Layer spacing, ionisation energy and band gap of sheets that contain chlorine

Calculations with PBE+D3(BJ) in Quantum ESPRESSO provide the layer spacing, ionisation energy and band gap of the 9 sheets that contain chlorine shown in the table below.

| crystal | form | layer spacing (Å) | ionisation energy (eV) | band gap (eV) |
|---|---|---|---|---|
| AlClO | 3 layers | 7.814 | 7.87 | 5.8 |
| BiClO | 2 layers | 7.445 | 7.47 | 2.7 |
| Mg2BrCl3 | 2 layers | 6.057 | 7.84 | 5.5 |
| LiBiCl4 | 3 layers | 5.913 | 7.45 | 2.9 |
| CdCl2 | turned 180°, Cl over a deeper Cl | 5.885 | 7.99 | 3.7 |
| ZnCdCl4 | 3 layers | 5.883 | 7.82 | 3.8 |
| MgZnCl4 | 4 layers | 5.857 | 7.88 | 4.4 |
| InAgCl4 | 2 layers | 5.792 | 6.60 | 1.9 |
| AlAgCl4 | 4 layers | 5.670 | 6.47 | 2.9 |

Of the crystals listed, CdCl2 has the highest ionisation energy, at 7.99 eV, and AlAgCl4 the lowest ionisation energy, at 6.47 eV. As a rule, though with some exceptions, the crystals with a higher ionisation energy are also those with a larger band gap. CdCl2 departs from this tendency. Its ionisation energy is higher than that of Mg2BrCl3 (7.99 eV against 7.84 eV), yet its band gap is smaller (3.7 eV against 5.5 eV). Mg2BrCl3 and ZnCdCl4 have nearly the same ionisation energy, 7.84 eV and 7.82 eV, yet clearly different values of band gap, 5.5 eV and 3.8 eV.